### The volume per atom and Young's modulus of crystals that contain silicon, as calculated

Below, the volume per atom and Young's modulus are listed for 15 crystals that contain silicon. These values were obtained from calculations with SevenNet-0 in SevenNet.

| crystal | structure | volume per atom (Å³) | Young's modulus (GPa) |
|---|---|---|---|
| Zn2SiSnO6 | P2_1/c | 9.9 | 243 |
| ZrSi3C4 | P3m1 | 11.8 | 172 |
| Ti3Co3Si2Ge | P-62m | 13.3 | 147 |
| Co2Ni2RuSi10 | R-3m | 13.5 | 53 |
| Si6GeCO16 | P-4 | 14.0 | 74 |
| NbW4MoSi8Ge4 | Amm2 | 14.5 | 156 |
| CoPt3Si4 | P2_1/m | 14.5 | 98 |
| Hf3Co3Si2Ge | P-62m | 14.8 | 145 |
| Si3GeC | Cm | 16.3 | 97 |
| Si2P2O | Cmc2_1 | 19.1 | 51 |
| Ti3SiSe8 | C2/m | 21.8 | 68 |
| SiGe | Pmm2 | 21.8 | 86 |
| SiGe | wurtzite | 22.1 | 85 |
| Ca2Hg3Si | R-3m | 24.3 | 26 |
| Si2Sn3 | Cm | 29.2 | 45 |

The volume per atom is largest for Si2Sn3 (29.2 Å³) and smallest for Zn2SiSnO6 (9.9 Å³). The Young's modulus and the volume per atom broadly run in opposite directions: the crystals with a higher Young's modulus mostly have a smaller volume per atom. This does not hold for Si3GeC and Co2Ni2RuSi10. The Young's modulus of Si3GeC is higher (97 GPa against 53 GPa), but its volume per atom is larger, at 16.3 Å³ against 13.5 Å³.